### Debye temperature and minimum direct gap for a set of crystals that contain magnesium

This table holds calculated Debye temperature and minimum direct gap for 14 crystals that contain magnesium. The calculations were done in SIESTA 5.4.2 at the PBEsol+D3 level.

| crystal | elastic Debye temperature (K) | minimum direct gap (eV) |
|---|---|---|
| MgBe2N2 (P-3m1) | 1307.26 | 5.27 |
| MgO (zinc blende) | 550.97 | 3.42 |
| MgBe2P2 (P-3m1) | 690.19 | 2.69 |
| MgBe2As2 (P-3m1) | 420.99 | 2.56 |
| SrMgSe2 (R-3m) | 306.64 | 2.37 |
| Mg4TeSe3 (P-43m) | 225.12 | 2.21 |
| MgGaInO4 (R3m) | 474.11 | 2.11 |
| Mg2TeSe (Pmn2_1) | 200.26 | 2.08 |
| MgCdTe2 (R3m) | 161.64 | 1.48 |
| MgCdSe2 (R3m) | 193.85 | 1.44 |
| MgCd3Se2S2 (P3m1) | 187.99 | 1.07 |
| Mg2HgTe2Se (I-4m2) | 152.29 | 1.00 |
| MgHgTeSe (Pmm2) | 148.53 | 0.68 |
| MgGaInSe4 (R3m) | 168.55 | 0.15 |

The Debye temperature ranges from 148.53 K for MgHgTeSe to 1307.26 K for MgBe2N2. If one sorts the crystals by minimum direct gap, the Debye temperature mostly increases along with it: a larger minimum direct gap tends to come with a higher Debye temperature. The tendency does not hold for SrMgSe2 and MgGaInO4. With 2.37 eV against 2.11 eV, SrMgSe2 has the larger minimum direct gap, but with 306.64 K against 474.11 K, its Debye temperature is lower. Another such case is MgCdTe2 compared with MgCd3Se2S2. The minimum direct gap of MgCdTe2, 1.48 eV, is larger than the 1.07 eV found for MgCd3Se2S2, yet the Debye temperature of MgCdTe2 (161.64 K) is lower than that of MgCd3Se2S2 (187.99 K).